**Calculated cohesive energy, bulk modulus and band gap for crystals of three elements**

I ran r2SCAN calculations in the unnamed plane-wave code for 7 crystals of three elements, and the table gives the resulting cohesive energy, bulk modulus and band gap. I took the mean atomic mass directly from the formula, as it did not come out of the calculations.

| crystal | structure | cohesive energy (eV/atom) | mean atomic mass (u) | bulk modulus (GPa) | band gap (eV) |
|---|---|---|---|---|---|
| BaTaO3 | Pm-3m | 6.8 | 73.3 | 195 | 0.00 |
| TiOF2 | P4_2/mmc | 5.8 | 25.5 | 148 | 2.35 |
| PbZrO3 | Amm2 | 6.1 | 69.3 | 132 | 3.12 |
| KMgF3 | cubic perovskite | 4.6 | 24.1 | 78 | 8.25 |
| LiGeN | P6_3mc | 3.8 | 31.2 | 74 | 1.83 |
| MgO2H2 | P-3m1 | 4.3 | 11.7 | 46 | 5.19 |
| CsGeBr3 | Pm-3m | 2.9 | 89.1 | 26 | 0.71 |

In terms of cohesive energy, BaTaO3 was at the top with 6.8 eV/atom and CsGeBr3 at the bottom with 2.9 eV/atom. Crystals with a higher cohesive energy mostly had a higher bulk modulus as well.

PbZrO3 and TiOF2 did not fit this. The cohesive energy of PbZrO3 was higher (6.1 eV/atom against 5.8 eV/atom), but its bulk modulus was lower, 132 GPa against 148 GPa. Averaged over the 4 crystals that contain oxygen, the cohesive energy was 5.8 eV/atom. For the others the mean was 3.8 eV/atom.